Calculated volume per atom and density of crystals that contain ruthenium

Here are the volume per atom and density I calculated for 9 crystals that contain ruthenium, using PBEsol as implemented in VASP. The mean atomic mass in the table is not a result of the calculations but follows directly from the formula.

```json
[
  {"crystal": "NbV2RuO8", "structure": "Cmmm", "mean atomic mass (u)": 35, "volume per atom (Å³)": 10.21, "density (g/cm³)": 5.742},
  {"crystal": "Fe3RuC4", "structure": "R3", "mean atomic mass (u)": 40, "volume per atom (Å³)": 8.74, "density (g/cm³)": 7.517},
  {"crystal": "RuSi", "structure": "WC type", "mean atomic mass (u)": 65, "volume per atom (Å³)": 13.08, "density (g/cm³)": 8.196},
  {"crystal": "Ru3Si2", "structure": "P-6m2", "mean atomic mass (u)": 72, "volume per atom (Å³)": 14.42, "density (g/cm³)": 8.277},
  {"crystal": "Ru7B3", "structure": "P6_3mc", "mean atomic mass (u)": 74, "volume per atom (Å³)": 11.19, "density (g/cm³)": 10.983},
  {"crystal": "TaRuN2", "structure": "P-6", "mean atomic mass (u)": 78, "volume per atom (Å³)": 10.81, "density (g/cm³)": 11.910},
  {"crystal": "Ru6SiGe", "structure": "R-3m", "mean atomic mass (u)": 88, "volume per atom (Å³)": 13.51, "density (g/cm³)": 10.866},
  {"crystal": "Co2Ru3Mo3", "structure": "R32", "mean atomic mass (u)": 89, "volume per atom (Å³)": 13.37, "density (g/cm³)": 11.004},
  {"crystal": "TaNbRu2", "structure": "Heusler", "mean atomic mass (u)": 119, "volume per atom (Å³)": 15.46, "density (g/cm³)": 12.781}
]
```

Of all the crystals in the table, TaNbRu2 has the largest volume per atom, at 15.46 Å³, while Fe3RuC4 has the smallest, at 8.74 Å³. The mean atomic mass and the volume per atom broadly go together here, so that a higher mean atomic mass usually comes with a larger volume per atom. An example that does not follow the pattern is TaRuN2, whose mean atomic mass of 78 u exceeds the 65 u of RuSi, while the volume per atom of TaRuN2 (10.81 Å³) is smaller than that of RuSi (13.08 Å³). The 3 crystals that contain silicon have a mean volume per atom of 13.67 Å³, while the others average 11.63 Å³.